Computed distance to the site's neighbours, density of states near the Fermi level and change in volume per atom for a set of cadmium-doped crystals

For 9 cadmium-doped crystals, the distance to the site's neighbours, density of states near the Fermi level and change in volume per atom were calculated with r2SCAN using the unnamed plane-wave code, and the results are collected in the table below.

| crystal | crystal structure | defect | mean distance to neighbours (Å) | DOS within 0.4 eV of the Fermi level (states/eV per atom) | change in volume (%) |
|---|---|---|---|---|---|
| WN | WC type | Cd-doped, cell of 36 atoms | 2.3447 | 0.4 | 2.00 |
| AlAs | rock salt | Cd-doped, cell of 32 atoms | 2.7574 | 0.4 | 1.45 |
| V2O3 | R-3c | Cd-doped, cell of 40 atoms | 2.2613 | 0.4 | 1.43 |
| Sc2AlSi2 | P4/mbm | Cd-doped, cell of 30 atoms | 2.6871 | 0.3 | 1.13 |
| ScInPdPt | F-43m | Cd-doped, cell of 32 atoms | 2.8457 | 0.5 | −0.15 |
| Mg3Sc2Ru | P4/mmm | Cd-doped, cell of 54 atoms | 3.1208 | 0.4 | −0.38 |
| CaSi2 | R-3m | Cd-doped, cell of 24 atoms | 3.0007 | 0.2 | −0.69 |
| Ag5HgSn2 | Pm | Cd-doped, cell of 32 atoms | 2.9928 | 0.2 | −0.86 |
| La | fcc | Cd-doped, cell of 27 atoms | 3.6355 | 1.6 | −1.78 |

Cd-doped WN tops the table for change in volume per atom with 2.00 %, while Cd-doped La comes last with −1.78 %. Sorting the table by distance to the site's neighbours shows the change in volume per atom generally decreasing, with some exceptions. The tendency does not hold for Cd-doped Mg3Sc2Ru and Cd-doped Ag5HgSn2. The distance to the site's neighbours is 3.1208 Å for Cd-doped Mg3Sc2Ru and 2.9928 Å for Cd-doped Ag5HgSn2, while the change in volume per atom is −0.38 % and −0.86 % respectively, so the change in volume per atom of Cd-doped Mg3Sc2Ru is larger.